**Band gap, volume per atom and formation energy for a set of crystals of space group Pm**

The table below lists the band gap, volume per atom and formation energy of 12 crystals of space group Pm, calculated with AM05 in SIESTA 5.4.2. The mean atomic mass is derived from the formula alone and does not come from the calculations.

```json
[
  {"crystal": "CoNi3SiGe3", "mean atomic mass (u)": 60.12, "band gap (eV)": 0.000, "volume per atom (Å³)": 12.7, "formation energy (eV/atom)": -0.393},
  {"crystal": "CoPd3SiGe3", "mean atomic mass (u)": 78.02, "band gap (eV)": 0.000, "volume per atom (Å³)": 14.7, "formation energy (eV/atom)": -0.452},
  {"crystal": "CoPt3SiGe3", "mean atomic mass (u)": 111.27, "band gap (eV)": 0.000, "volume per atom (Å³)": 15.0, "formation energy (eV/atom)": -0.473},
  {"crystal": "Rb2Se2SN2O3", "mean atomic mass (u)": 43.69, "band gap (eV)": 1.068, "volume per atom (Å³)": 25.2, "formation energy (eV/atom)": -0.551},
  {"crystal": "Pt4RuMoSi6", "mean atomic mass (u)": 95.49, "band gap (eV)": 0.000, "volume per atom (Å³)": 14.4, "formation energy (eV/atom)": -0.689},
  {"crystal": "Zr3NiSi4", "mean atomic mass (u)": 55.59, "band gap (eV)": 0.000, "volume per atom (Å³)": 16.1, "formation energy (eV/atom)": -0.729},
  {"crystal": "Zn3CdO4", "mean atomic mass (u)": 46.57, "band gap (eV)": 0.411, "volume per atom (Å³)": 12.9, "formation energy (eV/atom)": -1.300},
  {"crystal": "K2GeSnCl6", "mean atomic mass (u)": 48.22, "band gap (eV)": 2.636, "volume per atom (Å³)": 30.0, "formation energy (eV/atom)": -1.522},
  {"crystal": "MgZn5Cd2O8", "mean atomic mass (u)": 44.00, "band gap (eV)": 0.620, "volume per atom (Å³)": 12.8, "formation energy (eV/atom)": -1.547},
  {"crystal": "Mg2Zn5CdO8", "mean atomic mass (u)": 38.49, "band gap (eV)": 0.922, "volume per atom (Å³)": 12.4, "formation energy (eV/atom)": -1.749},
  {"crystal": "ZnBe3SO3", "mean atomic mass (u)": 21.56, "band gap (eV)": 1.738, "volume per atom (Å³)": 10.0, "formation energy (eV/atom)": -1.846},
  {"crystal": "Mg3Zn5O8", "mean atomic mass (u)": 32.99, "band gap (eV)": 1.432, "volume per atom (Å³)": 12.0, "formation energy (eV/atom)": -1.958}
]
```

The highest formation energy in the table belongs to CoNi3SiGe3, at -0.393 eV/atom. The lowest belongs to Mg3Zn5O8, at -1.958 eV/atom. On the whole, the mean atomic mass is higher where the formation energy is higher, though the tendency is not strict.

Rb2Se2SN2O3 and K2GeSnCl6 run against this tendency. Rb2Se2SN2O3 has the higher formation energy of the two (-0.551 eV/atom against -1.522 eV/atom), yet its mean atomic mass is lower (43.69 u against 48.22 u). Along CoNi3SiGe3 -0.393 eV/atom, CoPd3SiGe3 -0.452 eV/atom, CoPt3SiGe3 -0.473 eV/atom, where a single element moves down its group, each step brings a smaller value of the formation energy. Of the crystals in the table, 5 contain zinc. Their mean formation energy is -1.680 eV/atom, while that of the other crystals is -0.687 eV/atom.